Results for crystals that contain oxygen: density, band gap, volume per atom and formation energy

Below are the density, band gap, volume per atom and formation energy of 11 crystals that contain oxygen. They were calculated, not measured. The method was PBE, and the program was VASP 6.6.1.

| crystal | structure | density (g/cm³) | band gap (eV) | volume per atom (Å³) | formation energy (eV/atom) |
|---|---|---|---|---|---|
| NdCoO3 | cubic perovskite | 7.6 | 0.00 | 10.915 | -2.08 |
| In2CO | P4/mmm | 7.7 | 0.00 | 13.831 | 0.03 |
| K2TiWO6 | R3m | 5.3 | 2.16 | 12.725 | -2.42 |
| CaMgWMoO8 | I-4 | 5.3 | 3.13 | 12.420 | -2.43 |
| LaTiBiO6 | P312 | 6.2 | 1.64 | 14.683 | -2.34 |
| ZrTiO4 | C2/m | 4.3 | 2.66 | 13.114 | -3.25 |
| PtOsO4 | Cmmm | 11.1 | 0.00 | 11.212 | -0.72 |
| GeSn3O4 | P4/mmm | 6.3 | 0.00 | 16.150 | -0.78 |
| Sr2Zr2Se3O3 | Pmmm | 4.9 | 0.68 | 21.712 | -2.15 |
| HfTi2Pb3O9 | Pmm2 | 8.3 | 2.14 | 13.896 | -2.41 |
| Li2PdO2 | Immm | 4.8 | 1.14 | 10.627 | -1.39 |

The highest formation energy in the table belongs to In2CO, with 0.03 eV/atom. The lowest belongs to ZrTiO4, with -3.25 eV/atom. The table shows a tendency. A higher formation energy usually comes with a smaller band gap. CaMgWMoO8 and ZrTiO4 go against this tendency. CaMgWMoO8 has the higher formation energy, -2.43 eV/atom against -3.25 eV/atom. Yet its band gap is larger, 3.13 eV against 2.66 eV.